Computed mean nearest-neighbour distance and density across crystals that contain mercury

This table gathers calculated values of mean nearest-neighbour distance and density for 16 crystals that contain mercury. The calculations used r2SCAN+D3(BJ) and were run in GPAW.

\begin{tabular}{lrr}
\hline
crystal & mean nearest-neighbour distance (Å) & density (g/cm³) \\
\hline
HgCl (CsCl type) & 3.1001 & 8.545 \\
HgCl (I4/mmm) & 2.4720 & 7.223 \\
Hg2TeSe (R3m) & 2.7107 & 7.858 \\
HgIBr (P-4m2) & 2.7483 & 6.078 \\
HgSe (P3\_221) & 2.5377 & 8.894 \\
Hg2TeO3 (Pma2) & 1.9784 & 8.085 \\
HgTe (P3\_221) & 2.7267 & 8.799 \\
HgS (P3\_121) & 2.6673 & 9.178 \\
LiMg2Hg (Heusler) & 2.8941 & 5.699 \\
HgCdTe2 (P-4m2) & 2.8182 & 6.815 \\
HgF (wurtzite) & 2.4312 & 10.573 \\
NaHgP (P6\_3mc) & 2.6313 & 5.679 \\
HgBr (wurtzite) & 2.7894 & 7.453 \\
HgI (CsCl type) & 3.4044 & 8.952 \\
HgBr2 (R-3m) & 2.8342 & 6.665 \\
SrHg (CsCl type) & 3.4206 & 7.767 \\
\hline
\end{tabular}

SrHg shows the largest mean nearest-neighbour distance in the table, at 3.4206 Å, while Hg2TeO3 shows the smallest, at 1.9784 Å. We find no clear connection between the density and the mean nearest-neighbour distance in this set. The density hardly separates HgSe (8.894 g/cm³) from HgI (8.952 g/cm³), whereas the mean nearest-neighbour distance does (2.5377 Å versus 3.4044 Å).